Collected below are the volume per atom and elastic constant C44 of 7 crystals of space group P4/mmm, obtained from EAM calculations carried out with LAMMPS.

```
crystal   volume per atom (Å³)  C44 (GPa)
TaCo6Mo                   12.3        112
Ni6PdPt                   11.7         99
AlFeCo2                   12.2         93
Ti2CoCu                   14.4         88
Fe7Pd6Pt                  13.3         86
FeNiPd2                   13.3         82
TiAlCu2                   14.6         64
```

A larger volume per atom generally goes along with a lower elastic constant C44 in this table. A comparison of Ti2CoCu with FeNiPd2 runs the other way. With 14.4 Å³ against 13.3 Å³, the volume per atom of Ti2CoCu is larger, while its elastic constant C44, 88 GPa against 82 GPa, is higher. The largest volume per atom in the table, 14.6 Å³, belongs to TiAlCu2, whereas Ni6PdPt has the smallest, 11.7 Å³.